### Crystals that contain oxygen: Debye temperature and minimum optical phonon frequency

Listed below are 13 crystals that contain oxygen with their Debye temperature and minimum optical phonon frequency, as calculated with PET-MAD-S 1.6 in UPET 0.3.1.

| crystal | structure | elastic Debye temperature (K) | min. optical phonon at Γ (cm⁻¹) |
|---|---|---|---|
| W2SiGeO8 | C2/m | 676.7 | -427 |
| V2Pb2O7 | Fd-3m | 397.8 | -337 |
| WO3 | P6/mmm | 557.9 | -264 |
| SiGePb2O8 | C2/m | 475.3 | 75 |
| HfZnO3 | R3c | 459.9 | 76 |
| InSbS2O2 | Cmmm | 355.0 | 84 |
| AlCuO2 | P6_3/mmc | 657.5 | 84 |
| Mg4V2O9 | P-3c1 | 693.9 | 92 |
| Cu2PtO4 | I4_1/a | 353.1 | 105 |
| HfCd2GeO6 | R3 | 386.3 | 113 |
| MgSiO3 | R-3c | 669.5 | 126 |
| Ir2RuWO8 | Cmm2 | 471.9 | 128 |
| ReO3 | ReO3 type | 591.3 | 347 |

Between the Debye temperature and the minimum optical phonon frequency, the table revealed no consistent tendency. The highest minimum optical phonon frequency was calculated for ReO3, at 347 cm⁻¹, and the lowest minimum optical phonon frequency for W2SiGeO8, at -427 cm⁻¹. In the table of phonon frequencies, negative values stood for imaginary frequencies, which showed that the structure was not stable in this form.